# Calculated band gaps of crystals of four elements

For 18 crystals of four elements, the table gives the band gaps as calculated with QSGW. The calculations were run in VASP 6.6.1. The calculations start from structures that were relaxed earlier with r2SCAN. Unlike the other columns, the mean atomic mass needs no calculation, since it is fixed by the formula alone.

| crystal | structure | band gap (eV) | mean atomic mass (u) |
|---|---|---|---|
| AlInSbAs | P3m1 | 0.94 | 84.62 |
| AlInAsP | P3m1 | 1.93 | 61.92 |
| AlGa2Ag3O6 | C2/m | 3.14 | 48.84 |
| BaYSe2F | P4/mmm | 3.28 | 80.64 |
| ZrAl2PbO6 | R32 | 4.27 | 44.84 |
| Mg2TaAlO6 | Fm-3m | 4.32 | 35.25 |
| Sc2ZrPbO6 | R32 | 4.44 | 48.43 |
| LiGaSeS | I2_12_12_1 | 4.73 | 46.92 |
| Sr2HfTiO6 | I4/m | 5.48 | 49.76 |
| Ba2TaAlO6 | Fm-3m | 6.33 | 57.86 |
| Sr2TaAlO6 | Fm-3m | 6.60 | 47.92 |
| LaScAl2O6 | P-3m1 | 6.62 | 33.38 |
| Ca2TaAlO6 | Fm-3m | 6.71 | 38.41 |
| La2AlInO6 | R-3 | 7.10 | 51.56 |
| Mg2AlGa3O8 | R-3m | 7.21 | 29.48 |
| La2ScAlO6 | R-3 | 7.26 | 44.58 |
| Zr2SiGeO8 | I-4m2 | 8.14 | 34.26 |
| Mg2Al3GaO8 | R-3m | 8.50 | 23.38 |

Of the crystals in the table, Mg2Al3GaO8 has the largest band gap, at 8.50 eV, and AlInSbAs has the smallest, at 0.94 eV. Across most of the table, the crystals with a higher mean atomic mass are the ones with a smaller band gap. Mg2TaAlO6 and La2AlInO6 are one counterexample. The mean atomic mass of La2AlInO6 (51.56 u) is higher than that of Mg2TaAlO6 (35.25 u), but the band gap of La2AlInO6 (7.10 eV) is larger than that of Mg2TaAlO6 (4.32 eV). No steady trend in the band gap is seen in the series Mg2TaAlO6 4.32 eV, Ca2TaAlO6 6.71 eV, Sr2TaAlO6 6.60 eV, Ba2TaAlO6 6.33 eV, even though only one element is replaced by the next one down its group.